## Calculated maximum atomic spin moments for crystals that contain tellurium

Here we compare maximum atomic spin moments for 8 crystals that contain tellurium. The values come from calculations with TPSS, run in VASP. Each crystal structure was first relaxed with PBEsol, then used in these calculations. One column is different. The mean atomic mass comes from the formula, not from the calculations.

```json
[
  {"crystal": "TaVTe4 (P2/m)", "mean atomic mass (u)": 124, "max. spin moment of an atom (μB)": 1.415},
  {"crystal": "MoTeO4 (Cmmm)", "mean atomic mass (u)": 48, "max. spin moment of an atom (μB)": 1.722},
  {"crystal": "MnZnTe2 (Pmmm)", "mean atomic mass (u)": 94, "max. spin moment of an atom (μB)": 4.035},
  {"crystal": "FeTe (NiAs type)", "mean atomic mass (u)": 92, "max. spin moment of an atom (μB)": 0.895},
  {"crystal": "TlFe3Te3 (P6_3/m)", "mean atomic mass (u)": 108, "max. spin moment of an atom (μB)": 2.128},
  {"crystal": "MnCdTe2 (Pmmm)", "mean atomic mass (u)": 106, "max. spin moment of an atom (μB)": 4.206},
  {"crystal": "ZrVTe8 (P422)", "mean atomic mass (u)": 116, "max. spin moment of an atom (μB)": 0.831},
  {"crystal": "LiTi2Te4 (spinel)", "mean atomic mass (u)": 88, "max. spin moment of an atom (μB)": 0.479}
]
```

In this table, mean atomic mass and maximum atomic spin moment show no clear relation. A similar mean atomic mass does not mean a similar maximum atomic spin moment. TlFe3Te3 and MnCdTe2 show this: 108 u and 106 u, but 2.128 μB and 4.206 μB.